### Comparing point defects in crystals that contain lithium by distance to the site's neighbours and change in volume per atom

The following table holds results for 15 point defects in crystals that contain lithium, namely their distance to the site's neighbours and change in volume per atom. These were computed with PET-OMat-S in UPET.

```
crystal     crystal structure                                                                defect  mean distance to neighbours (Å)  change in volume (%)
NaLiNb2O6                  R3                                            Pb-doped, cell of 40 atoms                           2.5483                 5.198
LiH2N                     I-4                                                                 25% C                           1.1146                 5.087
LiAlS2                    R3m                                            Sn-doped, cell of 28 atoms                           2.6635                 3.670
Li2Si2O5                 Ccc2                                                              12.5% Cd                           2.2213                 3.381
Li2BrCl                  Imma                                             I-doped, cell of 32 atoms                           2.8377                 2.237
Cs2LiLuCl6              Fm-3m                                            Ce-doped, cell of 40 atoms                           2.7399                 1.991
CsLiMoO4                F-43m                                            Mg-doped, cell of 28 atoms                           1.9436                 1.917
NaLiAg2O2                C2/c                                            Co-doped, cell of 24 atoms                           2.0131                 1.905
LiAl                 I4_1/amd  Ga-doped, −0.75% biaxial strain in the (001) plane, cell of 32 atoms                           2.7536                 1.563
Li3BS3                   Pnma                                            Be-doped, cell of 28 atoms                           2.0166                 1.089
Li2Fe2AsP                P4mm                                                                25% Mg                           2.7808                 1.058
LiMgP            half-Heusler                                            Si-doped, cell of 48 atoms                           2.6179                 0.578
Li2NbMn3O8               C2/m                                            Ge-doped, cell of 28 atoms                           1.9569                 0.395
LiLa2FeO6                 R-3                                            Sr-doped, cell of 40 atoms                           2.7021                −0.041
Li4HgP2                  R-3m                                            Mn-doped, cell of 28 atoms                           2.6300                −1.311
```

The values in the table do not show any clear tendency linking the change in volume per atom with the distance to the site's neighbours. The largest change in volume per atom in the table belongs to Pb-doped NaLiNb2O6 (5.198 %), and the smallest to Mn-doped Li4HgP2 (−1.311 %). Taken together, the 3 crystals in the table that contain phosphorus have a mean change in volume per atom of 0.108 %. For the other crystals, the mean is 2.366 %.